### Formation energy and volume per atom of crystals that contain zirconium

For 6 crystals that contain zirconium we compute the formation energy and volume per atom with LDA, using the unnamed plane-wave code, and collect the results in the table below. We derive the mean atomic mass from the formula alone, not from the calculations.

\begin{tabular}{lrrr}
\hline
crystal & formation energy (eV/atom) & volume per atom (Å³) & mean atomic mass (u) \\
\hline
ZrTi3O8 (Cmmm) & -3.459 & 10.64 & 30.2 \\
SrCaZrTiO6 (P-42\_1m) & -3.567 & 11.98 & 36.3 \\
SrCaZrTiO6 (P-42c) & -3.556 & 12.01 & 36.3 \\
ZrHf2Ti2N5 (R3m) & -2.099 & 10.43 & 61.4 \\
Zr4W3MoSi8 (Pm) & -0.487 & 15.30 & 77.3 \\
ZrPtSe2S2 (P2/m) & -0.906 & 20.66 & 84.7 \\
\hline
\end{tabular}

For the formation energy, Zr4W3MoSi8 marks the upper end of the table at −0.487 eV/atom, and SrCaZrTiO6 (P-42_1m) marks the lower end at −3.567 eV/atom. On the whole, the mean atomic mass grows with the formation energy, although the trend admits exceptions.

One exception concerns ZrTi3O8 and SrCaZrTiO6 (P-42_1m): ZrTi3O8 has the higher formation energy, −3.459 eV/atom compared with −3.567 eV/atom, but its mean atomic mass, 30.2 u, is lower than the 36.3 u of SrCaZrTiO6 (P-42_1m). Averaged over the 3 crystals that contain oxygen, the formation energy is −3.527 eV/atom. For the rest of the table it is −1.164 eV/atom.